Using the unnamed code with PBEsol, we calculated the formation energy and mean nearest-neighbour distance of 10 crystals that contain tantalum. Here are the numbers. The mean atomic mass in the table comes straight from the formula, not from the calculations. One limit to keep in mind: calculations of this kind do not show whether a crystal can be made, and some of these exist only on paper.

\begin{tabular}{lrrrr}
\hline
crystal & structure & formation energy (eV/atom) & mean nearest-neighbour distance (Å) & mean atomic mass (u) \\
\hline
Ta3WO8 & C2/m & -2.462 & 1.9982 & 71.22 \\
TaNbBi2O10 & Pm & -1.682 & 1.9556 & 60.84 \\
TiTaNb2N4 & P4mm & -1.341 & 2.1572 & 58.83 \\
TiTaMoP3 & P3m1 & -0.982 & 2.4643 & 69.61 \\
TaNb2P3 & P2/m & -0.642 & 2.4658 & 76.61 \\
TaWSi4 & Cmmm & -0.479 & 2.6407 & 79.52 \\
Zr2TaMoSi4 & Pmm2 & -0.452 & 2.5884 & 71.46 \\
TaNb4Mo5 & P4/mmm & -0.140 & 2.7652 & 103.23 \\
Ta2CuRu & P4mm & -0.109 & 2.6411 & 131.63 \\
TaWMo2 & Cmm2 & -0.068 & 2.7076 & 139.17 \\
\hline
\end{tabular}

Of all the crystals listed, TaWMo2 has the highest formation energy at -0.068 eV/atom, while Ta3WO8 has the lowest at -2.462 eV/atom. As a rule of thumb for this table, the higher the formation energy, the larger the mean nearest-neighbour distance, although the trend is not strict. One exception is TaNbBi2O10 compared with Ta3WO8: TaNbBi2O10 has the higher formation energy of the two (-1.682 eV/atom against -2.462 eV/atom), yet its mean nearest-neighbour distance is smaller (1.9556 Å against 1.9982 Å).